Calculated mean nearest-neighbour distance and minimum direct gap for films with (110) faces

Each row is one of 10 films with (110) faces, with its calculated mean nearest-neighbour distance and minimum direct gap. The method was PBEsol, and the program was GPAW.

| crystal | crystal structure | film | mean nearest-neighbour distance (Å) | minimum direct gap (eV) |
|---|---|---|---|---|
| BN(110) | zinc blende | 3.8 Å | 1.4823 | 0.594 |
| KCl(110) | – | 9 Å, K at the surface | 3.0266 | 4.463 |
| RbI(110) | CsCl type | 9.2 Å | 3.7345 | 3.126 |
| Li2S(110) | antifluorite | 8.1 Å | 2.4045 | 3.533 |
| CuCl(110) | zinc blende | 16.9 Å | 2.2454 | 1.371 |
| ZnSe(110) | zinc blende | 6.0 Å | 2.3939 | 1.960 |
| BP(110) | zinc blende | 9.6 Å | 1.9250 | 1.439 |
| GeS2(110) | I-42d | 9.8 Å | 2.1791 | 1.963 |
| SrO(110) | rock salt | 7.2 Å | 2.3714 | 1.961 |
| GaP(110) | zinc blende | 7.8 Å | 2.3523 | 1.734 |

Where the minimum direct gap is larger, the mean nearest-neighbour distance is mostly larger too. Exceptions exist. Take GeS2(110): its minimum direct gap, 1.963 eV, is larger than that of ZnSe(110), 1.960 eV. Yet its mean nearest-neighbour distance, 2.1791 Å, is smaller than that of ZnSe(110), 2.3939 Å.